Fermi velocity and mean nearest-neighbour distance for a set of crystals that contain gold

This table holds calculated values of the Fermi velocity and mean nearest-neighbour distance for 14 crystals that contain gold, obtained with PBE in VASP.

| crystal | mean Fermi velocity (×10⁵ m/s) | mean nearest-neighbour distance (Å) |
|---|---|---|
| Ga2AgAu (Heusler) | 11.677 | 2.866 |
| AuHg (NiAs type) | 11.496 | 2.840 |
| CuAgAu2 (P4/mmm) | 10.673 | 2.759 |
| ZnAu (NiAs type) | 10.613 | 2.697 |
| AlAu (CsCl type) | 10.499 | 2.786 |
| Mg2InAu (Pmm2) | 9.947 | 2.918 |
| InAu2Sb (P4/mmm) | 8.939 | 3.064 |
| CdAuSb (half-Heusler) | 8.905 | 2.890 |
| InAuPtSn (F-43m) | 8.585 | 2.976 |
| GaAuTe2 (R-3m) | 8.256 | 2.917 |
| YAu2 (I4/mmm) | 6.315 | 3.005 |
| AuIr (CsCl type) | 3.513 | 2.758 |
| AuSbO2 (R-3m) | 3.509 | 2.114 |
| CuAuPtRu (Pmm2) | 2.457 | 2.685 |

Across the table, the Fermi velocity gives no clear indication of the mean nearest-neighbour distance. InAu2Sb has the largest mean nearest-neighbour distance in the table, 3.064 Å, and AuSbO2 has the smallest, 2.114 Å.